# Results for point defects in crystals that contain vanadium: gap between filled and empty levels and substitution energy

The table lists the gap between filled and empty levels and substitution energy of 14 point defects in crystals that contain vanadium, calculated with r2SCAN in VASP 6.6.1.

| crystal | crystal structure | defect | gap between filled and empty levels (eV) | substitution energy (eV) |
|---|---|---|---|---|
| TaNb2VN4 | Pmm2 | Pb-doped, cell of 32 atoms | 0.0 | 7.90 |
| NbVO5 | Cm | Sn-doped, cell of 28 atoms | 0.0 | 6.50 |
| TaVO5 | P4/nmm | Ge-doped, cell of 28 atoms | 0.0 | 4.87 |
| V2O5 | C2/c | Sn-doped, cell of 42 atoms | 0.0 | 4.69 |
| VMnCuO4 | Cmcm | Sn-doped, cell of 28 atoms | 0.0 | 4.53 |
| CaV2O6 | C2/m | Se-doped, cell of 54 atoms | 1.9 | 3.24 |
| Sr3V2O8 | R-3m | Sc-doped, cell of 52 atoms | 0.0 | 1.76 |
| MgVO2 | C2/m | Y-doped, cell of 32 atoms | 0.0 | 1.58 |
| LuVO4 | I4_1/a | Sc-doped, cell of 24 atoms | 2.8 | 0.78 |
| VTl3Se4 | I-43m | Te-doped, cell of 32 atoms | 1.7 | 0.58 |
| Ta2VO6 | P4_2/mnm | Nb-doped, cell of 36 atoms | 0.2 | 0.52 |
| VAg3Te4 | P-43m | Se-doped, cell of 32 atoms | 0.6 | -0.39 |
| ScVO4 | I4_1/amd | Ta-doped, cell of 36 atoms | 3.1 | -0.57 |
| BiVO4 | I4_1/amd | Si-doped, cell of 36 atoms | 0.9 | -0.66 |

- Crystals with a larger gap between filled and empty levels mostly have a lower substitution energy.
- Se-doped CaV2O6 goes against this tendency. Its gap between filled and empty levels is larger than that of Nb-doped Ta2VO6 (1.9 eV against 0.2 eV), yet its substitution energy is higher (3.24 eV against 0.52 eV).
- The 3 crystals that contain tantalum have a mean substitution energy of 4.43 eV, the others one of 2.00 eV.
- The highest substitution energy in the table belongs to Pb-doped TaNb2VN4 (7.90 eV), the lowest to Si-doped BiVO4 (-0.66 eV).

The pure elements serve as the reservoir for added or removed atoms, and all defects are neutral.